The table below lists the lattice parameter c, volume per atom, Fermi velocity and density of states near the Fermi level of 6 crystals of space group P-6m2 that contain nitrogen, all calculated with optB88-vdW in CP2K.

| crystal | c (Å) | volume per atom (Å³) | mean Fermi velocity (×10⁵ m/s) | DOS within 0.2 eV of the Fermi level (states/eV per atom) |
|---|---|---|---|---|
| HfVN2 | 5.34 | 10.19 | 3.104 | 0.473 |
| TiNbN2 | 5.37 | 10.21 | 3.518 | 0.474 |
| ZnSiN2 | 5.62 | 12.46 | 3.252 | 0.438 |
| Ta2CN | 5.75 | 11.19 | 3.912 | 0.517 |
| TaMoN2 | 5.75 | 10.64 | 4.549 | 0.482 |
| NbMoN2 | 5.76 | 10.72 | 4.680 | 0.473 |

Of all the crystals here, NbMoN2 has the highest Fermi velocity (4.680 ×10⁵ m/s) and HfVN2 the lowest (3.104 ×10⁵ m/s). There is a clear tendency here for a larger lattice parameter c to come with a higher Fermi velocity. Not every crystal fits. ZnSiN2 has a lattice parameter c of 5.62 Å and TiNbN2 one of 5.37 Å, so the lattice parameter c of ZnSiN2 is larger. Yet the Fermi velocity of ZnSiN2 is lower: 3.252 ×10⁵ m/s against 3.518 ×10⁵ m/s.